Crystals that contain selenium and their density and mean nearest-neighbour distance

In this section we compare 11 crystals that contain selenium. With rVV10 in the unnamed plane-wave code, we calculate their density and mean nearest-neighbour distance, which the table lists. We do not calculate the mean atomic mass. We take it from the formula of each crystal.

```
crystal	structure	mean atomic mass (u)	density (g/cm³)	mean nearest-neighbour distance (Å)
GePbSe2	Pmc2_1	109.44	6.625	2.676
Ta2W2TeSe4S3	P3m1	105.77	8.114	2.566
TeSe	C2	103.29	5.536	2.690
TaSe5	Cmcm	95.97	6.200	2.581
CdAsSe3	R-3	84.85	5.301	2.470
NbMo3Se8	Pmm2	84.38	6.472	2.580
TiSnSe4	P2/m	80.41	5.319	2.637
SnSeS	P-6m2	76.58	5.212	2.800
Ga2Ge2Se5	P-3m1	75.51	5.401	2.694
Ge3Se2S4	P-3m1	56.01	4.326	2.505
H2SeC6S2Br2	P-1	29.00	2.941	1.475
```

The density and the mean atomic mass mostly rise together: a higher density usually comes with a higher mean atomic mass. Compared with TeSe, NbMo3Se8 goes against the trend. It has a higher density, 6.472 g/cm³ instead of 5.536 g/cm³, and still its mean atomic mass of 84.38 u is lower than the 103.29 u of TeSe. The larger volume per atom of TeSe accounts for its lower density. It amounts to 30.980 Å³, compared with 21.650 Å³ for NbMo3Se8. Because density is mean atomic mass over volume per atom, this outweighs the heavier atoms of TeSe. Likewise, Ga2Ge2Se5 does not follow the tendency when we compare it with CdAsSe3. Its density is higher, 5.401 g/cm³ against 5.301 g/cm³, but its mean atomic mass is lower, 75.51 u against 84.85 u. Ta2W2TeSe4S3 has the highest density in the table (8.114 g/cm³), and H2SeC6S2Br2 has the lowest density (2.941 g/cm³).